Below are the density of states near the Fermi level and distance to the site's neighbours of 11 point defects in crystals that contain zirconium. We calculated them with optB88-vdW, using CP2K.

\begin{tabular}{lrrrr}
\hline
crystal & crystal structure & defect & DOS within 0.4 eV of the Fermi level (states/eV per atom) & mean distance to neighbours (Å) \\
\hline
ZrTiSe4 & P2/m & La-doped, +2.4\% biaxial strain in the (100) plane, cell of 24 atoms & 0.23 & 2.915 \\
ZrTiSi4 & F222 & 16.7\% W & 0.34 & 2.776 \\
ZrSnSe2S2 & P2/m & 12.5\% P & 0.24 & 2.646 \\
ZrInFeCo & F-43m & 25\% Ta & 0.75 & 2.633 \\
Zr2Hf3Te5S5 & P3m1 & 25\% Sc & 0.24 & 2.504 \\
Zr2HfN3 & Immm & 6.67\% O & 0.34 & 2.351 \\
Zr2CN & R-3m & 14.3\% B & 0.26 & 2.349 \\
Zr5HfN6 & P-6m2 & 16.7\% B & 0.37 & 2.348 \\
Zr3Hf2N5 & R-3m & 20\% O & 0.34 & 2.337 \\
Zr2Hf3N5 & C2/m & 20\% O & 0.33 & 2.337 \\
ZrHf2CN2 & I4mm & 10\% Ti & 0.25 & 2.282 \\
\hline
\end{tabular}

The highest density of states near the Fermi level belongs to ZrInFeCo with 25% Ta, with 0.75 states/eV per atom. The lowest density of states near the Fermi level belongs to La-doped ZrTiSe4, with 0.23 states/eV per atom. These crystals show no clear relation between density of states near the Fermi level and distance to the site's neighbours.